**Calculated isotopically pure lattice thermal conductivity at 300 K and density of crystals that contain zinc**

Below are the isotopically pure lattice thermal conductivity at 300 K and density of 6 crystals that contain zinc, as calculated using r2SCAN in VASP 6.6.1.

| crystal | lattice thermal conductivity at 300 K, single isotopes (W/(m K)) | density (g/cm³) |
|---|---|---|
| Zn4SeS3 (P-43m) | 21.40 | 4.46 |
| MgZn2S3 (R3m) | 15.62 | 3.38 |
| MgZnTe2 (P-4m2) | 13.21 | 4.60 |
| MgZn3Te4 (P-43m) | 12.14 | 5.09 |
| MgZn2TeSe2 (P3m1) | 8.47 | 4.70 |
| CsZnSb (P-6m2) | 2.42 | 4.85 |

For density, the extremes are MgZn3Te4 at 5.09 g/cm³ and MgZn2S3 at 3.38 g/cm³, the former being the highest and the latter the lowest in the table. There is a general tendency for the isotopically pure lattice thermal conductivity at 300 K to be lower where the density is higher. This does not hold for every pair. Zn4SeS3 has the higher density (4.46 g/cm³ against 3.38 g/cm³ for MgZn2S3), yet its isotopically pure lattice thermal conductivity at 300 K is higher: 21.40 W/(m K) against 15.62 W/(m K). The 3 crystals that contain tellurium have a mean density of 4.80 g/cm³, against 4.23 g/cm³ for the remainder.